### Table of volume per atom and bulk modulus for crystals of three elements

The table below lists the volume per atom and bulk modulus of 13 crystals of three elements, calculated with MACE-MPA-0 in MACE. Keep in mind that the mean atomic mass comes straight from the formula, not from the calculations.

| crystal | structure | volume per atom (Å³) | mean atomic mass (u) | bulk modulus (GPa) |
|---|---|---|---|---|
| GaB5P6 | Cm | 12.807 | 25.80 | 128.46 |
| NbRu3O8 | Cmmm | 11.250 | 43.68 | 220.46 |
| CdTeO4 | Pmn2_1 | 15.398 | 50.67 | 41.00 |
| Zr4AlC3 | P6_3/mmc | 15.266 | 53.49 | 188.30 |
| Fe3Co2Ni7 | Pmm2 | 11.193 | 58.02 | 199.83 |
| CaZnCu4 | P-6m2 | 15.768 | 59.94 | 77.98 |
| Ag3SbO4 | P-43n | 16.007 | 63.67 | 72.34 |
| MgZn2Se3 | Imm2 | 24.857 | 65.33 | 52.43 |
| TiCo2Sn | Heusler | 13.884 | 71.11 | 165.51 |
| ZnPtO2 | R-3m | 11.884 | 73.11 | 127.01 |
| Al2Ni7Pb2 | P-6m2 | 14.263 | 79.93 | 125.94 |
| TiNbRu2 | Heusler | 15.276 | 85.73 | 201.87 |
| In4As3N | P-43m | 25.407 | 87.26 | 60.09 |

The bulk modulus ranges from 41.00 GPa for CdTeO4 up to 220.46 GPa for NbRu3O8. The volume per atom mostly falls as the bulk modulus rises. TiNbRu2 does not fit this tendency. Its bulk modulus is higher than that of ZnPtO2 (201.87 GPa against 127.01 GPa), yet its volume per atom is larger (15.276 Å³ against 11.884 Å³). Averaged over the 3 crystals that contain zinc, the bulk modulus is 85.81 GPa. For the rest it is 140.38 GPa.